### Crystals of space group Fm-3m: calculated mean nearest-neighbour distance, formation energy and density

For 15 crystals of space group Fm-3m, the table reports mean nearest-neighbour distance, formation energy and density as obtained from calculations with PET-MAD-S 1.6. These calculations were carried out in UPET. Mean atomic masses are fixed by the composition. They do not depend on the calculations.

| crystal | mean nearest-neighbour distance (Å) | formation energy (eV/atom) | density (g/cm³) | mean atomic mass (u) |
|---|---|---|---|---|
| Cu3Bi | 2.744 | 0.319 | 10.434 | 99.90 |
| Cs2MgZnF6 | 2.267 | -3.125 | 5.250 | 46.95 |
| Cs2ScCuI6 | 3.134 | -1.443 | 4.845 | 113.57 |
| Y6AlGaC2 | 2.634 | -0.610 | 4.717 | 65.42 |
| YSc6AlN8 | 2.203 | -2.040 | 4.567 | 31.11 |
| Cs2HfCl6 | 2.733 | -2.351 | 3.813 | 73.00 |
| Cs2SBrF6 | 2.204 | -2.009 | 3.736 | 49.18 |
| CaPbF6 | 2.092 | -2.921 | 3.733 | 45.16 |
| K2MgZnF6 | 2.157 | -3.232 | 3.634 | 28.19 |
| K2SnF6 | 2.193 | -2.956 | 3.486 | 34.54 |
| Cs2GeCl6 | 2.617 | -1.677 | 3.324 | 61.24 |
| GeF3 | 1.861 | -2.404 | 3.236 | 32.41 |
| KNa2ScF6 | 2.271 | -3.336 | 2.331 | 24.40 |
| RbK2SbCl6 | 2.960 | -1.665 | 2.254 | 49.81 |
| RbK2ScCl6 | 2.817 | -2.285 | 2.090 | 42.13 |

Across the table, the mean nearest-neighbour distance is largest for Cs2ScCuI6 and smallest for GeF3. The two values are 3.134 Å and 1.861 Å. The data show a tendency for the mean atomic mass and the mean nearest-neighbour distance to move together. A crystal with a higher mean atomic mass mostly has a larger mean nearest-neighbour distance. A counterexample is found in CaPbF6 and KNa2ScF6. With 45.16 u against 24.40 u, CaPbF6 has the higher mean atomic mass. With 2.092 Å against 2.271 Å, its mean nearest-neighbour distance is still smaller than that of KNa2ScF6. With 49.18 u and 49.81 u, the mean atomic masses of Cs2SBrF6 and RbK2SbCl6 are close. Their mean nearest-neighbour distances of 2.204 Å and 2.960 Å are not.